### Crystals of the CsCl type that contain lead and their calculated maximum zone-centre phonon frequency without LO shift, lattice parameter a and density of states near the Fermi level

For 6 crystals of the CsCl type that contain lead, the maximum zone-centre phonon frequency without LO shift, lattice parameter a and density of states near the Fermi level listed in the table are results of calculations carried out with VASP 6.6.1 at the PBEsol level. The column of mean atomic masses derives from the formulas and not from the calculations.

```
crystal  max. phonon at Γ, no LO shift (cm⁻¹)  a (Å)  mean atomic mass (u)  DOS within 0.2 eV of the Fermi level (states/eV per atom)
LiPb                                    258.2  3.510                 107.1                                                        0.3
InPb                                     79.5  3.823                 161.0                                                        0.5
MnPb                                    124.5  3.457                 131.1                                                        1.2
HfPb                                    119.0  3.562                 192.8                                                        1.2
IrPb                                    103.2  3.349                 199.7                                                        1.3
ZrPb                                    147.7  3.585                 149.2                                                        1.4
```

On the whole, the mean atomic mass and the maximum zone-centre phonon frequency without LO shift move in opposite directions: where the mean atomic mass is higher, the maximum zone-centre phonon frequency without LO shift is usually lower. One departure from the trend concerns HfPb and InPb. Although the mean atomic mass of HfPb is higher, at 192.8 u compared with 161.0 u, its maximum zone-centre phonon frequency without LO shift is higher, 119.0 cm⁻¹ against 79.5 cm⁻¹. The maximum zone-centre phonon frequency without LO shift spans the range from 79.5 cm⁻¹ for InPb to 258.2 cm⁻¹ for LiPb.